### Computed effective electron mass, minimum direct gap and effective hole mass of crystals of space group P3m1

We run SIESTA with PBEsol+D3(BJ) on 6 crystals of space group P3m1 and report their calculated effective electron mass, minimum direct gap and effective hole mass in the table. The crystal structures stem from an earlier PBE+D3(BJ) relaxation. The formula alone fixes the mean atomic mass, so the calculations do not affect it.

| crystal | mean atomic mass (u) | electron mass (mₑ) | minimum direct gap (eV) | hole mass (mₑ) |
|---|---|---|---|---|
| Ga3InTeSe3 | 86.1 | 0.1 | 0.3 | 0.1 |
| Ga4Te2SeS | 80.6 | 0.1 | 0.4 | 0.2 |
| Ga4TeSe3 | 80.4 | 0.1 | 0.4 | 0.1 |
| Ga4Se3S | 68.5 | 0.1 | 0.9 | 0.2 |
| Al4Te2SeS | 59.3 | 0.4 | 1.3 | 0.4 |
| CuI | 95.2 | 0.2 | 1.9 | 0.6 |

A larger effective hole mass tends to go with a larger minimum direct gap in this set.